The following table summarizes the elastic constant C12, volume per atom and static permittivity of 7 crystals of three elements, as calculated with VASP at the PBE level.

```json
[
  {"crystal": "LiAl5S8", "structure": "F-43m", "C12 (GPa)": 61.9, "volume per atom (Å³)": 18.19, "static relative permittivity": 11.20},
  {"crystal": "GaAlN2", "structure": "R-3m", "C12 (GPa)": 114.0, "volume per atom (Å³)": 9.09, "static relative permittivity": 34.50},
  {"crystal": "Sc2CdO4", "structure": "spinel", "C12 (GPa)": 115.0, "volume per atom (Å³)": 13.41, "static relative permittivity": 17.75},
  {"crystal": "AlGa2N3", "structure": "P3m1", "C12 (GPa)": 105.9, "volume per atom (Å³)": 11.38, "static relative permittivity": 10.00},
  {"crystal": "KNbO3", "structure": "R3m", "C12 (GPa)": 70.0, "volume per atom (Å³)": 13.41, "static relative permittivity": 27.68},
  {"crystal": "CaMg2Sb2", "structure": "P-3m1", "C12 (GPa)": 27.3, "volume per atom (Å³)": 28.87, "static relative permittivity": 17.57},
  {"crystal": "Al4AsP3", "structure": "R3m", "C12 (GPa)": 48.9, "volume per atom (Å³)": 21.50, "static relative permittivity": 10.69}
]
```

Of all entries, Sc2CdO4 shows the highest elastic constant C12 (115.0 GPa) and CaMg2Sb2 the lowest (27.3 GPa). A tendency for the volume per atom to be smaller in crystals whose elastic constant C12 is higher can be seen in the table. This tendency does not hold for Sc2CdO4 and AlGa2N3. Although Sc2CdO4 has the higher elastic constant C12 of the two (115.0 GPa against 105.9 GPa), its volume per atom, 13.41 Å³, is larger than that of AlGa2N3, 11.38 Å³.